## Table of minimum direct gaps for crystals of four elements

This table gives calculated values of the minimum direct gaps for 14 crystals of four elements, obtained with HSE06@PBE in GPAW. Before these calculations, the structures had been relaxed with a different method, PBE. The mean atomic masses are determined by the formulas, not by the calculations.

```
crystal                mean atomic mass (u)  minimum direct gap (eV)
ZnHgPb6Te8 (P2/m)                     158.1                      0.9
InAgAsCl (I2_12_12_1)                  83.3                      1.1
Al2Ga3In3P8 (P3m1)                     53.5                      1.5
MgZnCd2Te4 (I-4)                      103.1                      1.8
Al2Ga3AsP4 (Imm2)                      46.2                      2.1
RbLuTeSe (Pmm2)                       116.8                      2.4
YAlGaN3 (Imm2)                         37.9                      2.4
CsSnPbI5 (Fmmm)                       136.7                      2.6
K2TaAsO6 (Fm-3m)                       43.0                      3.5
HfZnIn2O6 (R-3)                        57.0                      3.8
Mg2SiSnO6 (Cm)                         29.1                      4.1
MgSi2SnO7 (C2)                         28.3                      5.1
Li2AlGaO4 (C2/m)                       21.8                      6.5
Rb3NaMg4F12 (Im-3m)                    30.2                      8.9
```

Rb3NaMg4F12 has the largest minimum direct gap in the table (8.9 eV). The smallest minimum direct gap is found for ZnHgPb6Te8 (0.9 eV). In most of the table, where the mean atomic mass is higher, the minimum direct gap is smaller. CsSnPbI5 and Al2Ga3In3P8 run against this tendency. Although the mean atomic mass of CsSnPbI5 is higher, 136.7 u as against 53.5 u, its minimum direct gap (2.6 eV) is larger than that of Al2Ga3In3P8 (1.5 eV). Among the 4 crystals that contain magnesium, the minimum direct gap averages 5.0 eV, and among the others it averages 2.7 eV.